Transverse speed of sound, longitudinal speed of sound and elastic constant C11 for a set of crystals of four elements

Each row is one of 12 crystals of four elements. The columns give the transverse speed of sound, longitudinal speed of sound and elastic constant C11. These are calculated values, obtained with EAM in LAMMPS.

| crystal | structure | transverse speed of sound (km/s) | longitudinal speed of sound (km/s) | C11 (GPa) |
|---|---|---|---|---|
| Co3NiCu8Ag4 | P3m1 | 1.880 | 4.30 | 164 |
| FeCoNiPt | P4mm | 1.907 | 4.28 | 266 |
| Fe2Co3Ni2Pt7 | P4mm | 1.918 | 4.29 | 325 |
| TiFeNi3Pt3 | P-4m2 | 1.952 | 4.36 | 255 |
| Fe4Ni2PdPt | P4/mmm | 2.059 | 4.43 | 175 |
| CoNiPdPt | P4mm | 2.114 | 4.52 | 292 |
| Al7Co2Ni2Cu4 | P3m1 | 2.147 | 5.12 | 141 |
| Zr3Al3NiCu2 | P-62m | 2.272 | 5.16 | 149 |
| Fe3NiPdPt | P3m1 | 2.288 | 4.87 | 318 |
| Co3NiCu5Pt | P4mm | 2.366 | 4.67 | 256 |
| FeCo3Ni3Pd | P-4m2 | 2.530 | 5.10 | 202 |
| Fe3CoNiPt | P3m1 | 2.546 | 5.17 | 353 |

In this table, the transverse speed of sound says little about the elastic constant C11. Of the crystals listed, 8 contain platinum. On average their elastic constant C11 is 280 GPa. The other crystals average 164 GPa.